**Calculated minimum direct gap and lattice parameter a of crystals with the rutile structure that contain hydrogen**

The table lists the minimum direct gap and lattice parameter a of 6 crystals with the rutile structure that contain hydrogen, calculated with PBEsol in Quantum ESPRESSO. Unlike the other columns, the mean atomic mass is taken from the formula, not from the calculations.

```
crystal  mean atomic mass (u)  minimum direct gap (eV)  a (Å)
HgH2                     67.5                    2.590  5.121
CdH2                     38.1                    1.715  4.714
ZnH2                     22.5                    1.820  4.316
CaH2                     14.0                    2.555  4.998
MgH2                      8.8                    4.400  4.472
BeH2                      3.7                    4.299  3.804
```

With 5.121 Å, HgH2 has the largest lattice parameter a of all, while the lattice parameter a of BeH2, 3.804 Å, is the smallest in the table. As a tendency, the mean atomic mass is higher in those crystals whose lattice parameter a is larger. The tendency does not hold for CaH2 and CdH2. Although CaH2 has a larger lattice parameter a (4.998 Å, compared with 4.714 Å), its mean atomic mass is lower: 14.0 u against 38.1 u. For ZnH2 4.316 Å, CdH2 4.714 Å, HgH2 5.121 Å, the lattice parameter a increases each time the changing element is replaced by the one below it in the group.